**Calculated volume per atom and band gap of crystals of space group P1**

Listed below are the volume per atom and band gap of 14 crystals of space group P1, as obtained from calculations at the LDA level with the unnamed code. The column for mean atomic mass is derived from the chemical formulae rather than from the calculations.

| crystal | mean atomic mass (u) | volume per atom (Å³) | band gap (eV) |
|---|---|---|---|
| Si3GeN4O2 | 24.5 | 12.1 | 4.329 |
| Si9Ge3N16 | 24.8 | 10.8 | 4.063 |
| Si2GeN4 | 26.4 | 10.9 | 3.852 |
| SiGe3N4O2 | 33.4 | 13.0 | 3.434 |
| Si3Ge9N16 | 34.4 | 11.7 | 3.108 |
| Ba4SeS7 | 71.1 | 27.7 | 1.177 |
| Ba4Se3S5 | 78.9 | 28.6 | 0.913 |
| Pd2AsP3 | 63.4 | 16.7 | 0.358 |
| Ga2BSbP2 | 55.7 | 18.4 | 0.258 |
| Pd2As3P | 78.1 | 18.1 | 0.258 |
| TeSe5 | 87.1 | 24.4 | 0.151 |
| FeCoPdPtB4 | 57.4 | 8.9 | 0.000 |
| Nb2PtIrW2Mo2 | 141.6 | 15.5 | 0.000 |
| Ga4B2Sb3P3 | 63.2 | 19.6 | 0.000 |

In the majority of cases, the crystals of larger volume per atom are also those of higher mean atomic mass. One departure from the trend concerns Si3GeN4O2 and FeCoPdPtB4. With 12.1 Å³ against 8.9 Å³, Si3GeN4O2 has the larger volume per atom, but its mean atomic mass (24.5 u) is lower than that of FeCoPdPtB4 (57.4 u). Crystals that contain selenium, 3 in number, show a mean volume per atom of 26.9 Å³, while the others show 14.2 Å³.